The table lists the volume per atom and formation energy of 13 crystals that contain caesium, calculated with PET-MAD-S 1.6 in UPET. The mean atomic mass listed in the table follows from the formula of each crystal rather than from the computed results.

| crystal | structure | mean atomic mass (u) | volume per atom (Å³) | formation energy (eV/atom) |
|---|---|---|---|---|
| CsRbAgSbI6 | P4mm | 120.9 | 43.830 | -1.05 |
| Cs2ScInBr6 | Fm-3m | 90.5 | 37.941 | -1.92 |
| Cs2TeCl6 | Fm-3m | 67.3 | 32.587 | -1.55 |
| Cs2Se | P6_3/mmc | 114.9 | 40.954 | -1.27 |
| Cs5RbBr6 | P2/m | 102.5 | 39.634 | -2.12 |
| CsPbF3 | Amm2 | 79.4 | 22.293 | -2.73 |
| Cs2HfF6 | P-3m1 | 62.0 | 19.345 | -3.74 |
| CsRb3F4 | Pm-3m | 58.2 | 23.654 | -2.88 |
| CsKInAgCl6 | P4/nmm | 60.7 | 28.438 | -1.65 |
| Cs4SnPbCl12 | P4/mmm | 71.3 | 32.182 | -1.72 |
| CsKSnCl6 | F-43m | 55.9 | 29.901 | -1.76 |
| CsAsI4 | Cmmm | 119.2 | 50.387 | -0.78 |
| CsRbTiF6 | P3m1 | 42.2 | 17.214 | -3.57 |

Crystals with a higher formation energy tend to have a larger volume per atom as well. One deviation is found for CsKInAgCl6 and Cs5RbBr6. The formation energy is -1.65 eV/atom for CsKInAgCl6 and -2.12 eV/atom for Cs5RbBr6, while the volume per atom is 28.438 Å³ and 39.634 Å³, so the volume per atom of CsKInAgCl6 is smaller despite its higher formation energy.